Calculated minimum direct gap and ionisation energy of films that contain caesium

For 13 films that contain caesium, the table gives the minimum direct gap and ionisation energy as calculated with HSE06@PBE in GPAW 26.7.0. The geometries come from an earlier relaxation with PBEsol.

| crystal | crystal structure | film | minimum direct gap (eV) | ionisation energy (eV) |
|---|---|---|---|---|
| CsLuS2(11-20) | P6_3/mmc | 5.9 Å | 2.9 | 4.50 |
| CsInTe3(010) | P2_1/c | 6.6 Å | 2.5 | 4.97 |
| CsInSe3(100) | P2_1/c | 8.0 Å | 2.8 | 5.32 |
| Cs2AgAuCl4(001) | – | 11 Å, Au at the surface | 2.8 | 5.94 |
| CsKCl2(110) | – | 9 Å, Cs at the surface | 5.1 | 5.81 |
| Cs2SnCl6(111) | Fm-3m | 11.9 Å | 4.2 | 7.86 |
| CsBiHF5(11-20) | – | 8 Å, H at the surface | 5.5 | 9.58 |
| CsSrCl3(110) | Cmcm | 4.1 Å | 5.5 | 7.44 |
| CsKBr2(11-20) | P-3m1 | 4.7 Å | 5.4 | 7.01 |
| CsRbSe(100) | P4/nmm | 5.7 Å | 2.3 | 3.62 |
| CsBrF(110) | I4/mmm | 9.1 Å | 4.0 | 6.64 |
| CsBrF6(11-20) | R-3 | 8.0 Å | 5.3 | 9.23 |
| Cs2BrClO6(010) | Cm | 6.4 Å | 5.9 | 7.45 |

No crystal here exceeds Cs2BrClO6(010) in minimum direct gap, and none falls below CsRbSe(100). In most cases, where the ionisation energy is higher, the minimum direct gap is larger too. Cs2SnCl6(111) and CsKBr2(11-20) depart from this pattern. The ionisation energy is higher for Cs2SnCl6(111) (7.86 eV) than for CsKBr2(11-20) (7.01 eV), yet the minimum direct gap of Cs2SnCl6(111), at 4.2 eV, is smaller than the 5.4 eV found for CsKBr2(11-20). The comparison of CsBrF6(11-20) with CsSrCl3(110) gives one more exception. The ionisation energy is higher for CsBrF6(11-20) (9.23 eV) than for CsSrCl3(110) (7.44 eV), whereas CsBrF6(11-20)'s minimum direct gap of 5.3 eV is smaller than the 5.5 eV found for CsSrCl3(110). Averaged over the 4 crystals that contain bromine, the minimum direct gap is 5.2 eV. Over the remaining crystals it is 3.7 eV.